### Calculated substitution energy, maximum gap near the Fermi level and change in volume per atom, gallium-doped crystals

The following table holds substitution energy, maximum gap near the Fermi level and change in volume per atom of 8 gallium-doped crystals, as computed with r2SCAN in VASP.

```
crystal     crystal structure                      defect  substitution energy (eV)  max. gap near the Fermi level (eV)  change in volume (%)
MgO                 rock salt  Ga-doped, cell of 32 atoms                       5.2                                 3.8                 2.163
CdZnS2                  P-4m2  Ga-doped, cell of 32 atoms                       1.3                                 1.8                -0.055
SiGeO4                P-42_1m  Ga-doped, cell of 24 atoms                       1.2                                 4.0                 1.110
ZnCd3Te4                P-43m  Ga-doped, cell of 32 atoms                       1.1                                 0.9                 1.351
MgGeAs2                 I-42d  Ga-doped, cell of 32 atoms                       0.2                                 1.2                 0.094
Si4Ge5Sn                   Cm  Ga-doped, cell of 30 atoms                       0.0                                 0.5                 0.407
In4AsP3                   R3m  Ga-doped, cell of 32 atoms                       0.0                                 0.7                -1.410
Cu2HgSiTe4              I-42m  Ga-doped, cell of 32 atoms                      -0.7                                 0.3                 0.356
```

The substitution energy spans from -0.7 eV for Ga-doped Cu2HgSiTe4 to 5.2 eV for Ga-doped MgO. The maximum gap near the Fermi level and the substitution energy tend to rise together here: a larger maximum gap near the Fermi level usually comes with a higher substitution energy. Compare Ga-doped SiGeO4 with Ga-doped MgO: the maximum gap near the Fermi level of Ga-doped SiGeO4 is larger (4.0 eV against 3.8 eV), and still its substitution energy is lower, at 1.2 eV against 5.2 eV. We treat the defects as neutral and take their energies for atoms exchanged with the pure elements.